# Computed density and lattice parameter a of crystals of the Cu3Au type that contain copper

Calculations with PBE in VASP gave density and lattice parameter a for 10 crystals of the Cu3Au type that contain copper. The table collects the results.

\begin{tabular}{lrr}
\hline
crystal & density (g/cm³) & a (Å) \\
\hline
RbCu3 & 5.6 & 4.35 \\
CuMo3 & 9.8 & 3.90 \\
CuP3 & 4.5 & 3.85 \\
Mn3Cu & 8.6 & 3.53 \\
Cu3Pt & 12.4 & 3.73 \\
CuAs3 & 6.7 & 4.14 \\
Cu3Mo & 8.9 & 3.76 \\
Cu3I & 7.8 & 4.07 \\
Cs3Cu & 2.8 & 6.45 \\
CsCu3 & 6.0 & 4.48 \\
\hline
\end{tabular}

The table shows a tendency. As the lattice parameter a grows, the density mostly falls. One exception is CuAs3. Its lattice parameter a of 4.14 Å exceeds the 3.85 Å of CuP3. Its density, 6.7 g/cm³, is nevertheless higher than the 4.5 g/cm³ of CuP3.